Computed formation energy, bulk modulus and density for crystals of three elements

Calculations with PBEsol, carried out in the unnamed code, provide the formation energy, bulk modulus and density of the 6 crystals of three elements listed in the table below.

| crystal | structure | formation energy (eV/atom) | bulk modulus (GPa) | density (g/cm³) |
|---|---|---|---|---|
| GaAlSb2 | Pmn2_1 | -0.110 | 53 | 4.899 |
| TaVN2 | Imm2 | -1.329 | 355 | 11.263 |
| InAuTe2 | R-3m | -0.154 | 68 | 9.115 |
| CaMg14Ta | P-6m2 | 0.127 | 41 | 2.576 |
| SnPb6S7 | R-3m | -0.549 | 60 | 7.406 |
| Al4GaAs5 | R3m | -0.413 | 72 | 4.020 |

Of the crystals in the table, TaVN2 has the highest density (11.263 g/cm³) and CaMg14Ta the lowest (2.576 g/cm³). A tendency can be observed for the density to be lower in crystals whose formation energy is higher, though not without exceptions. The tendency does not hold for GaAlSb2 and Al4GaAs5. The formation energy is -0.110 eV/atom for GaAlSb2 and -0.413 eV/atom for Al4GaAs5, but the density of GaAlSb2, 4.899 g/cm³, is higher than the 4.020 g/cm³ of Al4GaAs5.